### Minimum direct gap, electron affinity and ionisation energy across films with (110) faces

Below are 9 films with (110) faces with their minimum direct gap, electron affinity and ionisation energy, each calculated with LDA using SIESTA 5.4.2. Structure relaxation was done separately, with PBEsol.

```
crystal        crystal structure    film  minimum direct gap (eV)  electron affinity (eV)  ionisation energy (eV)
MgV2O6(110)                 C2/m  13.0 Å                      2.2                    5.51                     7.7
In2Si2O7(110)               C2/m  10.4 Å                      2.3                    5.45                     7.5
TlCuSe2(110)               I-42d   8.3 Å                      0.3                    4.86                     5.1
SiO2(110)                 rutile  14.8 Å                      3.8                    4.46                     8.2
GaSb(110)            zinc blende   4.3 Å                      1.4                    3.92                     4.9
InSb(110)            zinc blende   9.2 Å                      0.8                    3.92                     4.7
InP(110)             zinc blende   4.2 Å                      2.0                    3.70                     5.4
AlN(110)               rock salt  17.2 Å                      1.3                    3.56                     4.8
CsKSiF6(110)               F-43m  12.1 Å                      6.8                    1.22                     8.0
```

Crystals with a higher ionisation energy mostly have a larger minimum direct gap. One exception: TlCuSe2(110) has a higher ionisation energy than AlN(110) (5.1 eV against 4.8 eV), while its minimum direct gap is smaller (0.3 eV against 1.3 eV). The ionisation energy averages 7.9 eV over the 3 crystals that contain silicon and 5.4 eV over all others. The highest ionisation energy belongs to SiO2(110), the lowest to InSb(110).